Here are 10 sheets that contain arsenic with their electron affinity and band gap, all calculated with HSE06@PBE in GPAW 26.7.0. The geometries are those relaxed with r2SCAN+D3(BJ), a separate step with another method.

\begin{tabular}{lrrr}
\hline
crystal & form & electron affinity (eV) & band gap (eV) \\
\hline
GeAsSe & 2 layers & 3.573 & 2.6 \\
AsPTe3 & 2 layers & 3.987 & 0.7 \\
As2O3 & 2 layers & 1.703 & 5.0 \\
GeAs & 2 layers & 3.611 & 1.5 \\
B2AsN & 2 layers & 3.363 & 2.5 \\
As2Se3 & 2 layers & 4.210 & 1.2 \\
As2Te3 & single layer & 3.964 & 0.9 \\
As2S3 & single layer & 3.295 & 3.2 \\
SbAsO4 & 2 layers & 2.476 & 4.8 \\
AsPO4 & 2 layers & 3.959 & 6.1 \\
\hline
\end{tabular}

Crystals with a larger electron affinity mostly have a smaller band gap, though not without exception. Compare AsPO4 with B2AsN. The electron affinity is 3.959 eV for AsPO4 and 3.363 eV for B2AsN. The band gap is 6.1 eV and 2.5 eV. So AsPO4 has the larger electron affinity and yet the larger band gap. The mean electron affinity is 2.713 eV among the crystals that contain oxygen (there are 3) and 3.715 eV among the others.